Calculated with PBEsol+U in VASP, the density and mean nearest-neighbour distance of 19 crystals that contain magnesium are collected in the table below. Unlike the other columns, the mean atomic mass comes from the formula rather than from the calculations. Some of these crystals exist only on paper, and calculations like these do not tell whether all of them can be made.

```
crystal               structure  density (g/cm³)  mean nearest-neighbour distance (Å)  mean atomic mass (u)
MgTa2O6                    C2/m            7.209                                1.888                    54
MgMoN2                 P6_3/mmc            6.443                                2.118                    37
MgCd                  CsCl type            5.514                                2.990                    68
Cs2MgZnF6                 Fm-3m            5.382                                2.256                    47
Mg2ZnHgTe4                I-42m            5.334                                2.691                   103
Mg2ZnHgTe3S                  Cm            5.171                                2.511                    91
Mg3Hg3SeS5                 P3m1            5.148                                2.495                    76
Mg3Zn2O5                 I4/mmm            5.094                                2.088                    28
Mg3Cu2O5                 I4/mmm            5.083                                2.066                    28
Mg2ZnHgTe2S2               Fmm2            4.914                                2.476                    79
CsMgF3         cubic perovskite            4.892                                2.260                    43
MgZnO2                    P-6m2            4.777                                1.974                    30
Mg2NiO3                    Immm            4.741                                2.077                    26
Mg3Sn2O5                 I4/mmm            4.689                                2.100                    39
MgNb2O6                    C2/m            4.599                                1.873                    34
MgZnTeSe                   Pmm2            4.541                                2.538                    74
MgZnSi2Sb2As2                C2            4.427                                2.475                    67
MgSiSbAs             I2_12_12_1            3.906                                2.497                    62
MgCO3                      R-3c            3.016                                1.454                    17
```

Where the mean atomic mass is higher, the mean nearest-neighbour distance is usually larger too. The tendency does not hold for MgTa2O6 and MgMoN2. Of the two, MgTa2O6 has the higher mean atomic mass (54 u against 37 u), while its mean nearest-neighbour distance is smaller: 1.888 Å against 2.118 Å. The mean nearest-neighbour distance ranges from 1.454 Å for MgCO3 to 2.990 Å for MgCd.